Using GPAW with local orbitals at the PBE level, we computed the density of states near the Fermi level, work function and surface energy of 9 films that contain hafnium. The table collects these results.

| crystal | crystal structure | film | DOS within 0.2 eV of the Fermi level (states/eV per atom) | work function (eV) | surface energy (J/m²) |
|---|---|---|---|---|---|
| HfSn2(0001) | P6_222 | 7.7 Å | 0.9 | 4.05 | 1.19 |
| HfPtSi2(100) | Pmn2_1 | 4.1 Å | 0.4 | 4.53 | 1.20 |
| ZrHfN2(110) | P4/mmm | 6.8 Å | 0.3 | 2.37 | 1.55 |
| HfN(001) | rock salt | 9.1 Å | 0.4 | 2.21 | 1.69 |
| HfNbC2(110) | P4/mmm | 4.6 Å | 0.3 | 3.28 | 1.80 |
| HfC(001) | rock salt | 11.6 Å | 0.1 | 4.20 | 1.82 |
| HfSi(001) | Pnma | 10.5 Å | 0.6 | 4.04 | 2.32 |
| HfNbN2(11-20) | P-6m2 | 9.1 Å | 0.5 | 3.93 | 2.59 |
| HfMoC(11-20) | P3m1 | 4.7 Å | 0.6 | 3.41 | 2.75 |

The density of states near the Fermi level is highest for HfSn2(0001), at 0.9 states/eV per atom, and lowest for HfC(001), at 0.1 states/eV per atom. Knowing the density of states near the Fermi level of a crystal here tells us little about its work function.